**Maximum atomic spin moment and change in volume per atom of point defects in crystals that contain oxygen**

This table contains calculated values of maximum atomic spin moment and change in volume per atom for 13 point defects in crystals that contain oxygen. All calculations were done in VASP using PBEsol.

\begin{tabular}{lrrrr}
\hline
crystal & crystal structure & defect & max. spin moment of an atom (μB) & change in volume (\%) \\
\hline
NaLiNb2O6 & R3 & 8.33\% N & 0.48 & 1.82 \\
CdO & wurtzite & 12.5\% Ag, −1\% biaxial strain in the (0001) plane & 0.31 & -0.22 \\
Ti3NbO8 & Cmmm & V-doped, cell of 24 atoms & 1.71 & -0.46 \\
VO2 & P4\_2/mnm & Ta-doped, cell of 24 atoms & 1.21 & 3.11 \\
HfSnO4 & Cmmm & 25\% N, −0.8\% biaxial strain in the (010) plane & 0.53 & 0.44 \\
TiNi2O4 & spinel & 12.5\% Al & 1.46 & -0.98 \\
NiO & R-3m & Rh-doped, cell of 28 atoms & 1.27 & 1.67 \\
SrTiO3 & I4/mcm & Gd-doped, cell of 40 atoms & 6.55 & -0.63 \\
Y2TaNbO8 & C2 & Ba-doped, cell of 24 atoms & 0.14 & 5.88 \\
Si3GeO8 & Cmmm & Bi-doped, cell of 48 atoms & 0.24 & 5.35 \\
SiO2 & P1 & 25\% Bi & 0.24 & 10.18 \\
MgZn2CdO4 & P3m1 & Ni-doped, cell of 32 atoms & 1.55 & -0.29 \\
NaHO & P2\_1/m & 25\% F, +0.75\% biaxial strain in the (010) plane & 0.25 & -0.05 \\
\hline
\end{tabular}

Crystals with a larger maximum atomic spin moment mostly have a smaller change in volume per atom. One exception is Ta-doped VO2. Its maximum atomic spin moment is larger than that of NaHO with 25% F (1.21 μB against 0.25 μB), but its change in volume per atom, 3.11 %, is larger than that of NaHO with 25% F, -0.05 %. The change in volume per atom ranges from -0.98 % for TiNi2O4 with 12.5% Al to 10.18 % for SiO2 with 25% Bi.